The following table reports calculated mean nearest-neighbour distance, elastic constant C12 and elastic constant C11 for 12 crystals of space group R3m, obtained with GFN1-xTB in tblite 0.8.0.

```
crystal,mean nearest-neighbour distance (Å),C12 (GPa),C11 (GPa)
Si2Ge5Sn3,2.52,47,94.6
CuAgCl2,2.43,40,56.7
Al3GaInP5,2.42,46,119.5
InB3P4,2.03,69,210.3
Al3Ga2As2P3,2.41,43,119.3
Al2In3P5,2.48,50,109.6
WSeS,2.45,30,199.9
WS2,2.42,40,207.2
Al7AsP6,2.40,45,125.1
Al2In5As3P4,2.51,48,90.2
In5As3P2,2.60,47,85.8
Si4Ge7Sn3,2.49,47,105.8
```

A larger mean nearest-neighbour distance is, for most of the crystals, accompanied by a lower elastic constant C11. For Si2Ge5Sn3 and CuAgCl2 the trend is reversed: Si2Ge5Sn3 has the larger mean nearest-neighbour distance of the two (2.52 Å against 2.43 Å), while its elastic constant C11 is higher (94.6 GPa against 56.7 GPa).

WSeS and Al3Ga2As2P3 provide another counterexample, since WSeS combines the larger mean nearest-neighbour distance of the two (2.45 Å vs. 2.41 Å) with an elastic constant C11 that is higher than that of Al3Ga2As2P3 (199.9 GPa vs. 119.3 GPa). Values of the elastic constant C11 span the interval between 56.7 GPa, found for CuAgCl2, and 210.3 GPa, found for InB3P4.